**Density, formation energy and mean nearest-neighbour distance calculated for crystals that contain boron**

For 13 crystals that contain boron, the density, formation energy and mean nearest-neighbour distance were calculated with PBEsol using VASP 6.6.1, and the results are collected in the table. Unlike the other columns, the mean atomic mass did not come from the calculations. It followed directly from the formula.

| crystal | mean atomic mass (u) | density (g/cm³) | formation energy (eV/atom) | mean nearest-neighbour distance (Å) |
|---|---|---|---|---|
| Ti6Ga2B (P-62m) | 48.61 | 5.4 | -0.47 | 2.51 |
| InB3Sb4 (P-43m) | 79.29 | 6.1 | 0.53 | 2.39 |
| Hf4BS2N (P-3m1) | 100.36 | 11.4 | -1.52 | 2.37 |
| Al5B2As5P2 (R3m) | 42.36 | 3.6 | -0.17 | 2.28 |
| TaWB2 (R-3m) | 96.60 | 14.1 | -0.44 | 2.24 |
| B3Sb2P (I-4m2) | 51.15 | 5.4 | 0.22 | 2.13 |
| B2SbP (R3m) | 43.59 | 4.9 | 0.13 | 2.03 |
| AlInFe4B4 (Cmmm) | 40.84 | 7.1 | -0.29 | 2.02 |
| Hf3AlB8 (P6/mmm) | 54.08 | 9.5 | -0.78 | 2.01 |
| VMo2B6 (R-3m) | 34.19 | 6.8 | -0.48 | 1.94 |
| SrHfB4C4 (P4/m) | 35.74 | 6.0 | -0.25 | 1.75 |
| GaBN2 (P-4m2) | 27.14 | 5.4 | -0.68 | 1.70 |
| ScInB2N4 (P3m1) | 29.68 | 4.8 | -0.38 | 1.70 |

Crystals with a higher mean atomic mass mostly had a larger mean nearest-neighbour distance as well. The tendency did not hold for TaWB2 and Ti6Ga2B. Although the mean atomic mass of TaWB2 was higher (96.60 u, compared with 48.61 u), its mean nearest-neighbour distance came out smaller (2.24 Å, compared with 2.51 Å).